The values in the following table, the mean nearest-neighbour distance, maximum atomic spin moment and density of 8 crystals that contain aluminium, were obtained from PBE calculations in VASP.

| crystal | structure | mean nearest-neighbour distance (Å) | max. spin moment of an atom (μB) | density (g/cm³) |
|---|---|---|---|---|
| Ce2Al2SiGe | Imm2 | 2.693 | 0.789 | 5.5 |
| Mn3Al | I4/mmm | 2.576 | 2.723 | 6.3 |
| Al6Co2NiIr3 | P-3m1 | 2.552 | 0.331 | 9.8 |
| Al2CoNi2Ge | P4mm | 2.498 | 0.619 | 6.9 |
| AlCo | Pmm2 | 2.430 | 1.263 | 5.8 |
| Ti4AlCuSe8 | F-43m | 2.427 | 0.498 | 5.0 |
| Mn6AlGaC2 | Fm-3m | 2.059 | 1.371 | 6.8 |
| ScAl2RuO6 | R3 | 1.918 | 0.799 | 4.9 |

The maximum atomic spin moment does not follow the density in any clear way here. Whether each of these crystals can be made is not something these calculations can decide, and some of them have so far existed only on paper.